**The mean nearest-neighbour distance and density of crystals that contain boron from calculation**

The following table reports calculated values of the mean nearest-neighbour distance and density for 10 crystals that contain boron, obtained at the rev-vdW-DF2 level in Quantum ESPRESSO.

| crystal | structure | mean nearest-neighbour distance (Å) | density (g/cm³) |
|---|---|---|---|
| BSbN2 | P-62m | 1.68 | 5.390 |
| Ga5BN6 | P-62m | 1.72 | 4.771 |
| BSb | Fmm2 | 2.14 | 4.713 |
| B2SbN3 | R-3c | 1.60 | 4.694 |
| AlBP2 | P-62m | 1.98 | 2.238 |
| Al2B2SbN3 | P-6m2 | 2.17 | 3.487 |
| GaB2N3 | Amm2 | 1.53 | 3.570 |
| AlBN2 | P-62m | 1.56 | 2.454 |
| B6PN5 | P-6m2 | 1.54 | 2.254 |
| AlBAs2 | P-62m | 2.08 | 3.740 |

The mean nearest-neighbour distances do not follow the densities in any recognisable way across these crystals.